For 9 point defects in crystals that contain antimony I calculated the defect formation energy and maximum gap near the Fermi level with PBEsol, using the unnamed plane-wave code, and collected the results below.

<table>
<tr><th>crystal</th><th>crystal structure</th><th>defect</th><th>defect formation energy (eV)</th><th>max. gap near the Fermi level (eV)</th></tr>
<tr><td>AlGa3Sb4</td><td>Cm</td><td>Al-on-Ga antisite (site 4 of 4), cell of 32 atoms</td><td>−0.01</td><td>0.25</td></tr>
<tr><td>AlGaInSb3</td><td>Imm2</td><td>In-on-Ga antisite, cell of 30 atoms</td><td>0.06</td><td>0.30</td></tr>
<tr><td>RbGaSbH</td><td>P3m1</td><td>Ne interstitial, cell of 37 atoms</td><td>0.69</td><td>0.72</td></tr>
<tr><td>ScSbTe2Se</td><td>–</td><td>Te-on-Sb antisite, sheet, cell of 35 atoms</td><td>1.28</td><td>0.40</td></tr>
<tr><td>NbSbO4</td><td>Pna2_1</td><td>Nb interstitial, cell of 49 atoms</td><td>1.29</td><td>0.72</td></tr>
<tr><td>AlInSbAs</td><td>P3m1</td><td>Sb-on-In antisite, cell of 36 atoms</td><td>1.43</td><td>0.32</td></tr>
<tr><td>BSb</td><td>zinc blende</td><td>Cu interstitial, cell of 33 atoms</td><td>2.60</td><td>0.61</td></tr>
<tr><td>Na3SbSe4</td><td>I-43m</td><td>Na vacancy, cell of 31 atoms</td><td>2.62</td><td>0.88</td></tr>
<tr><td>KBi2SbO6</td><td>R3</td><td>Bi vacancy (site 1 of 2), cell of 39 atoms</td><td>4.94</td><td>1.58</td></tr>
</table>

The Bi vacancy in KBi2SbO6 has the largest maximum gap near the Fermi level in the table at 1.58 eV, and the Al-on-Ga antisite in AlGa3Sb4 the smallest at 0.25 eV. There is a rough trend. A higher defect formation energy usually comes with a larger maximum gap near the Fermi level. Compare the Sb-on-In antisite in AlInSbAs and the Ne interstitial in RbGaSbH: the Sb-on-In antisite in AlInSbAs has a defect formation energy of 1.43 eV and the Ne interstitial in RbGaSbH one of 0.69 eV, so the Sb-on-In antisite in AlInSbAs has the higher defect formation energy. Its maximum gap near the Fermi level is smaller, though: 0.32 eV for the Sb-on-In antisite in AlInSbAs, 0.72 eV for the Ne interstitial in RbGaSbH. Averaged over the 3 crystals that contain aluminium, the maximum gap near the Fermi level is 0.29 eV. For the rest it is 0.82 eV.